# Computed lattice parameter c and Debye temperature: crystals of space group P-62m that contain boron

MACE-MPA-0 calculations in MACE give the lattice parameter c and Debye temperature shown below for 7 crystals of space group P-62m that contain boron.

```
crystal  c (Å)  elastic Debye temperature (K)
Ni6BAs2   3.17                         380.65
CoMoB     3.25                         594.16
Ga2Ni6B   2.80                         430.83
VFeB      2.94                         681.13
Ni6Sn2B   3.04                         301.62
Fe6Ge2B   2.86                         431.34
FeMoB     3.15                         571.98
```

The largest lattice parameter c belongs to CoMoB (3.25 Å), the smallest to Ga2Ni6B (2.80 Å). Here the Debye temperature and the lattice parameter c are not clearly related.